We calculated the transverse speed of sound, volume per atom, density and bulk modulus for 9 crystals of space group P2/m, using PET-MAD-S 1.6+D3(BJ) in UPET, and collected the results in the table that follows.

| crystal | transverse speed of sound (km/s) | volume per atom (Å³) | density (g/cm³) | bulk modulus (GPa) |
|---|---|---|---|---|
| Si3GeO8 | 6.417 | 8.10 | 4.87 | 283.6 |
| ZrSi3O8 | 6.111 | 8.91 | 4.71 | 271.1 |
| YSc5N6 | 5.846 | 11.69 | 4.71 | 189.5 |
| YSc2Al3N6 | 5.729 | 10.78 | 4.41 | 181.6 |
| HfSi3O8 | 5.435 | 8.84 | 6.12 | 277.9 |
| YSc2AlN4 | 5.379 | 11.42 | 4.76 | 189.8 |
| YSc2InN4 | 4.623 | 12.36 | 5.87 | 179.8 |
| ScAg2AsS4 | 2.102 | 18.97 | 5.08 | 78.3 |
| ScAg2BiS4 | 1.811 | 20.54 | 6.04 | 73.0 |

Looking across the table, a higher transverse speed of sound tends to come with a smaller volume per atom. An exception is YSc5N6: its transverse speed of sound is higher than that of HfSi3O8 (5.846 km/s against 5.435 km/s), yet its volume per atom is larger (11.69 Å³ against 8.84 Å³).